### Maximum atomic spin moment and gap between filled and empty levels across a set of point defects in crystals that contain oxygen

Here we look at 8 point defects in crystals that contain oxygen. For each one, the maximum atomic spin moment and gap between filled and empty levels were computed with DSH, using the unnamed plane-wave code, and the results are collected in the table. The structures used here were relaxed beforehand with HSE06, another method.

| crystal | crystal structure | defect | max. spin moment of an atom (μB) | gap between filled and empty levels (eV) |
|---|---|---|---|---|
| Ti4Bi2O11 | C2/m | P-doped, cell of 34 atoms | 0.3 | 1.8 |
| ZrSiO4 | I4_1/a | As-doped, cell of 24 atoms | 0.3 | 2.5 |
| CaTiO3 | Pnma | P-doped, cell of 40 atoms | 0.4 | 1.9 |
| Si2N2O | Cmc2_1 | Ir-doped, cell of 60 atoms | 0.5 | 4.1 |
| PbTiO3 | P4mm | Ge-doped, cell of 30 atoms | 0.5 | 1.3 |
| HfO2 | P4_2/nmc | W-doped, cell of 48 atoms | 1.2 | 4.3 |
| Ta2O5 | C2/c | Na-doped, cell of 28 atoms | 1.4 | 3.8 |
| Ca2VO3 | C2/m | Zr-doped, cell of 48 atoms | 2.5 | 1.3 |

If you look for a link between gap between filled and empty levels and maximum atomic spin moment here, you will not find a clear one. Splitting the table helps here. Crystals that contain titanium, 3 in all, average 1.7 eV in gap between filled and empty levels, and the rest average 3.2 eV.